## Calculated band gap, effective electron mass and effective hole mass for crystals of three elements

Below you will find band gap, effective electron mass and effective hole mass of 9 crystals of three elements. The numbers come from LDA calculations run in VASP. Structural relaxation was done separately and earlier, with PBEsol.

```
crystal          structure  band gap (eV)  electron mass (mₑ)  hole mass (mₑ)
RuAsP               Pmn2_1           0.33                0.70             0.9
Ta2CdO6           P4_2/mnm           2.68                1.33             2.0
ScAlO3    cubic perovskite           1.39                0.59             0.6
LiNbCl6                R-3           1.96                1.39             1.1
Ta2Zn2O7             Fd-3m           1.56                0.27             1.2
VAlC2                  R3m           0.81                0.67             1.3
TaNbO5              Pmn2_1           2.02                0.52             2.2
ZrSiC2                 R3m           0.92                0.48             0.7
InAlSb2               P3m1           0.32                0.03             0.1
```

In most cases a larger band gap goes along with a larger effective hole mass. The trend breaks for ScAlO3 and RuAsP. With 1.39 eV against 0.33 eV, the band gap of ScAlO3 is larger, while its effective hole mass of 0.6 mₑ is smaller than the 0.9 mₑ of RuAsP. For effective hole mass, the range runs from 0.1 mₑ for InAlSb2 up to 2.2 mₑ for TaNbO5. For effective hole mass, the mean is 1.8 mₑ across the 3 crystals that contain tantalum and 0.8 mₑ across the others.